### Computed values of lattice parameter a, transverse speed of sound and Poisson's ratio for crystals of space group Pm-3m

I used ABINIT 10.8.3 with PBEsol to calculate the lattice parameter a, transverse speed of sound and Poisson's ratio of 10 crystals of space group Pm-3m. The table collects the results. The mean atomic mass in the table is not a calculated result. It follows from the formula.

| crystal | a (Å) | transverse speed of sound (km/s) | mean atomic mass (u) | Poisson's ratio |
|---|---|---|---|---|
| Ag4I3Br | 5.93 | 1.4 | 112 | 0.37 |
| Ti4C3N | 4.27 | 6.4 | 30 | 0.20 |
| Li4I3Cl | 5.75 | 2.1 | 55 | 0.23 |
| Lu3TiN4 | 4.58 | 3.9 | 79 | 0.18 |
| Ba3MgO | 5.52 | 1.7 | 90 | 0.30 |
| Li3AuO | 3.90 | 2.4 | 47 | 0.24 |
| Rb3AuO | 5.47 | 1.5 | 94 | 0.26 |
| Hf4O | 4.45 | 2.5 | 146 | 0.26 |
| LuTi3N4 | 4.33 | 4.9 | 47 | 0.21 |
| Na3AuO | 4.54 | 2.1 | 56 | 0.24 |

In most pairs of crystals, the one with the higher transverse speed of sound has the lower Poisson's ratio. The tendency does not hold for Hf4O and Li4I3Cl. The transverse speed of sound of Hf4O is higher (2.5 km/s against 2.1 km/s), but its Poisson's ratio (0.26) is higher than that of Li4I3Cl (0.23). The transverse speed of sound of Ti4C3N, 6.4 km/s, is the highest in the table, and that of Ag4I3Br, 1.4 km/s, is the lowest. I split the table into the 3 crystals that contain titanium and the others. The mean transverse speed of sound is 5.1 km/s for the first group and 2.0 km/s for the second.